# Calculated minimum optical phonon frequency, electronic permittivity, maximum zone-centre phonon frequency without LO shift and static permittivity of crystals of space group Pmmm that contain oxygen

The table lists the minimum optical phonon frequency, electronic permittivity, maximum zone-centre phonon frequency without LO shift and static permittivity of 6 crystals of space group Pmmm that contain oxygen, calculated with PBEsol in VASP 6.6.1.

```json
[
  {"crystal": "Mg3ZnO4", "min. optical phonon at Γ (cm⁻¹)": 150.6, "electronic relative permittivity": 3.6, "max. phonon at Γ, no LO shift (cm⁻¹)": 565, "static relative permittivity": 12.7},
  {"crystal": "Si3SnO8", "min. optical phonon at Γ (cm⁻¹)": 133.6, "electronic relative permittivity": 3.8, "max. phonon at Γ, no LO shift (cm⁻¹)": 939, "static relative permittivity": 15.8},
  {"crystal": "Mg2ZnO3", "min. optical phonon at Γ (cm⁻¹)": 122.5, "electronic relative permittivity": 3.8, "max. phonon at Γ, no LO shift (cm⁻¹)": 604, "static relative permittivity": 13.8},
  {"crystal": "SiGeO4", "min. optical phonon at Γ (cm⁻¹)": 159.0, "electronic relative permittivity": 3.9, "max. phonon at Γ, no LO shift (cm⁻¹)": 893, "static relative permittivity": 12.9},
  {"crystal": "HfSi2GeO8", "min. optical phonon at Γ (cm⁻¹)": 91.2, "electronic relative permittivity": 4.2, "max. phonon at Γ, no LO shift (cm⁻¹)": 928, "static relative permittivity": 41.1},
  {"crystal": "HfSn3O8", "min. optical phonon at Γ (cm⁻¹)": 67.4, "electronic relative permittivity": 4.5, "max. phonon at Γ, no LO shift (cm⁻¹)": 761, "static relative permittivity": 14.6}
]
```

Among the crystals listed, HfSi2GeO8 has the highest static permittivity (41.1) and Mg3ZnO4 the lowest (12.7). A higher maximum zone-centre phonon frequency without LO shift is, for the most part, accompanied by a higher static permittivity. Si3SnO8 and HfSi2GeO8 run against this tendency. The maximum zone-centre phonon frequency without LO shift of Si3SnO8 is higher (939 cm⁻¹ against 928 cm⁻¹), yet its static permittivity is lower (15.8 against 41.1). Separating the table into the 3 crystals that contain silicon and the rest gives mean values of static permittivity of 23.3 and 13.7, respectively. Although their maximum zone-centre phonon frequency without LO shift is almost equal, at 939 cm⁻¹ for Si3SnO8 and 928 cm⁻¹ for HfSi2GeO8, the two differ markedly in static permittivity: 15.8 against 41.1.